# Crystals of two elements: effective electron mass and effective hole mass

This table gives calculated values of the effective electron mass and effective hole mass for 10 crystals of two elements. All calculations were carried out with PBEsol in VASP 6.6.1. Before these calculations, all structures were relaxed using PBE.

```
crystal  structure  electron mass (mₑ)  hole mass (mₑ)
Co2O3         R-3c               3.284           3.468
HfO2        P2_1/c               1.443           2.381
Si3N4         P31c               0.703           1.391
SiO2      P4_12_12               0.544           1.721
SiC         P6_3mc               0.493           0.612
GeO2      P4_12_12               0.470           2.857
MgTe      wurtzite               0.165           0.439
ZnS         P6_3mc               0.160           0.377
GaN       wurtzite               0.153           0.420
CdS         P6_3mc               0.106           0.274
```

There is a general tendency for the effective hole mass to rise with the effective electron mass: a larger effective electron mass mostly goes with a larger effective hole mass. Si3N4 and GeO2 go against this tendency. The effective electron mass is larger for Si3N4 (0.703 mₑ) than for GeO2 (0.470 mₑ), whereas the effective hole mass of Si3N4, 1.391 mₑ, is smaller than that of GeO2, 2.857 mₑ. Of the crystals in the table, 4 contain oxygen. Their mean effective hole mass is 2.607 mₑ, whereas that of the rest is 0.586 mₑ.